Computed values of minimum direct gap, mean nearest-neighbour distance and surface energy for films that contain indium

This table records the minimum direct gap, mean nearest-neighbour distance and surface energy calculated for 8 films that contain indium. The unnamed code was used with r2SCAN throughout.

| crystal | crystal structure | film | minimum direct gap (eV) | mean nearest-neighbour distance (Å) | surface energy (J/m²) |
|---|---|---|---|---|---|
| GaInSb2(11-20) | P3m1 | 9.1 Å | 1.4 | 2.688 | 0.389 |
| GaIn4Sb3As2(010) | Cm | 8.9 Å | 1.1 | 2.642 | 0.439 |
| InAs(110) | zinc blende | 6.5 Å | 1.2 | 2.633 | 0.613 |
| InP(11-20) | wurtzite | 4.2 Å | 2.3 | 2.485 | 0.556 |
| In2S3(10-10) | R-3c | 3.8 Å | 2.3 | 2.473 | 0.232 |
| GaInAsN(11-20) | R3m | 5.7 Å | 0.9 | 2.074 | 0.820 |
| ScInCdO4(11-20) | R3m | 3.5 Å | 2.4 | 2.045 | 0.972 |
| GaInO3(001) | C2/m | 5.9 Å | 1.3 | 1.881 | 1.362 |

In most cases, a higher surface energy went with a smaller mean nearest-neighbour distance. GaIn4Sb3As2(010) and In2S3(10-10) went against this. With a surface energy of 0.439 J/m², GaIn4Sb3As2(010) exceeded In2S3(10-10), at 0.232 J/m², yet the mean nearest-neighbour distance of GaIn4Sb3As2(010) was 2.642 Å and thus larger than the 2.473 Å of In2S3(10-10). The calculated surface energy was highest for GaInO3(001) (1.362 J/m²) and lowest for In2S3(10-10) (0.232 J/m²).